Calculated surface energy and mean nearest-neighbour distance for films with (100) faces

For 9 films with (100) faces we calculated the surface energy and mean nearest-neighbour distance with MACE-MPA-0+D3(BJ) in MACE, and the table collects those values.

```
crystal	crystal structure	film	surface energy (J/m²)	mean nearest-neighbour distance (Å)
PbSbS2Br(100)	C2/m	20.5 Å	0.395	2.688
BaTeS2(100)	P-42_1m	10.8 Å	0.535	2.653
GaInP2(100)	Pmn2_1	4.0 Å	0.718	2.352
Ga2O3(100)	C2/m	17.9 Å	0.729	1.876
ZnSnO3(100)	C2/m	19.0 Å	0.947	1.974
GaPO4(100)	I-4	7.4 Å	0.987	1.595
KLaTi2O6(100)	I-42m	5.5 Å	1.077	1.968
In3Ru(100)	P4_2/mnm	10.5 Å	1.553	2.689
Al2Ru(100)	I4/mmm	6.3 Å	2.680	2.528
```

The surface energy spans from 0.395 J/m² for PbSbS2Br(100) up to 2.680 J/m² for Al2Ru(100). Knowing the mean nearest-neighbour distance of a crystal in this table doesn't really tell you much about its surface energy. So two crystals can match in mean nearest-neighbour distance and still differ in surface energy: BaTeS2(100) and In3Ru(100) have 2.653 Å and 2.689 Å, but 0.535 J/m² and 1.553 J/m².